Computed band gaps for crystals that contain bromine

The following table gives calculated band gaps for 11 crystals that contain bromine. The calculations used HSE06@PBE and were carried out in GPAW. Keep in mind that the geometries come from an earlier relaxation with PBE. Do not count the mean atomic mass among the computed results. It is fixed by the formula.

| crystal | band gap (eV) | mean atomic mass (u) |
|---|---|---|
| Li6Br3N (C2/m) | 3.432 | 30 |
| Cs2Au2I3Br3 (Fmm2) | 1.032 | 128 |
| Ba2MgBr6 (P-3m1) | 3.719 | 86 |
| K2SeBr6 (Fm-3m) | 2.522 | 71 |
| Cs2Au2Br3Cl3 (Fmm2) | 1.465 | 101 |
| Cs2PtBr3Cl3 (R3m) | 2.873 | 90 |
| Cs6ZnCdBr10 (I-42m) | 4.417 | 99 |
| Cs2CdPbBr6 (P4/mmm) | 2.118 | 106 |
| NaBr (rock salt) | 5.147 | 51 |
| K2SnBr6 (P2_1/c) | 2.836 | 75 |
| Bi4AsBrO4 (C2/m) | 0.644 | 105 |

The table shows an inverse tendency between mean atomic mass and band gap. A higher mean atomic mass mostly comes with a smaller band gap. When Cs6ZnCdBr10 and K2SeBr6 are compared, the tendency is reversed: Cs6ZnCdBr10 has the higher mean atomic mass, 99 u against 71 u, yet its band gap is larger, 4.417 eV against 2.522 eV. The band gap spans a range from 0.644 eV for Bi4AsBrO4 up to 5.147 eV for NaBr. Calculations of this kind do not tell us whether all of these crystals can be made, and some of them exist only on paper.